This table contains 14 crystals that contain arsenic with their elastic constant C11 and bulk modulus, calculated with PBE in GPAW.

| crystal | C11 (GPa) | bulk modulus (GPa) |
|---|---|---|
| ScAlAs2 (P3m1) | 83 | 58.5 |
| Al5AsP4 (I-4) | 131 | 79.5 |
| In3AsP2 (I-4m2) | 103 | 56.8 |
| ZrAs (rock salt) | 291 | 119.3 |
| AlBAs2 (P-4m2) | 176 | 89.1 |
| PbAs2O6 (P-31m) | 252 | 112.0 |
| Al3Sb2As (I-4m2) | 103 | 54.6 |
| Li6BiAs (P4/mmm) | 86 | 34.3 |
| AlIn2As2P (P3m1) | 107 | 58.6 |
| Sr2TlAsI2 (P-6m2) | 38 | 22.6 |
| AlGaIn2As4 (P-42m) | 84 | 55.5 |
| Li3As (Fm-3m) | 57 | 39.6 |
| In4SbAs3 (P-43m) | 66 | 46.0 |
| K2Ca2BiAs (P4mm) | 39 | 19.0 |

Bulk modulus ranges from 19.0 GPa for K2Ca2BiAs to 119.3 GPa for ZrAs. Crystals with a higher elastic constant C11 tend to have a higher bulk modulus. Al3Sb2As and ScAlAs2 do not follow this tendency. The elastic constant C11 of Al3Sb2As is higher (103 GPa vs. 83 GPa), yet its bulk modulus is lower than that of ScAlAs2 (54.6 GPa vs. 58.5 GPa). A further exception is Li6BiAs, which has the higher elastic constant C11 (86 GPa against 66 GPa for In4SbAs3), yet its bulk modulus is lower than that of In4SbAs3 (34.3 GPa against 46.0 GPa).